The table below lists the band gap, mean nearest-neighbour distance and density of states near the Fermi level of 10 crystals that contain gallium, calculated with LDA in GPAW 26.7.0.

```
crystal            band gap (eV)  mean nearest-neighbour distance (Å)  DOS within 0.2 eV of the Fermi level (states/eV per atom)
Ta3Ga2 (P4/mbm)             0.00                                2.536                                                       0.32
YTi2Ga4 (I4/mmm)            0.00                                2.661                                                       0.78
GaSb (I-4m2)                0.00                                2.806                                                       0.38
GaTe (P6_3/mmc)             0.00                                2.525                                                       0.03
TaGaPt2 (Heusler)           0.00                                2.717                                                       0.63
ScGaNi2 (Heusler)           0.00                                2.552                                                       0.57
ScGaCuC2 (P-4m2)            0.00                                2.172                                                       0.81
AlGaMo6 (Pm-3)              0.00                                2.512                                                       0.42
Ga2Ge2Se5 (P-3m1)           0.00                                2.599                                                       0.21
LiGa2Rh (Heusler)           0.00                                2.574                                                       0.37
```

The largest mean nearest-neighbour distance in the table belongs to GaSb and the smallest mean nearest-neighbour distance to ScGaCuC2. No clear connection between the density of states near the Fermi level and the mean nearest-neighbour distance can be seen in this table.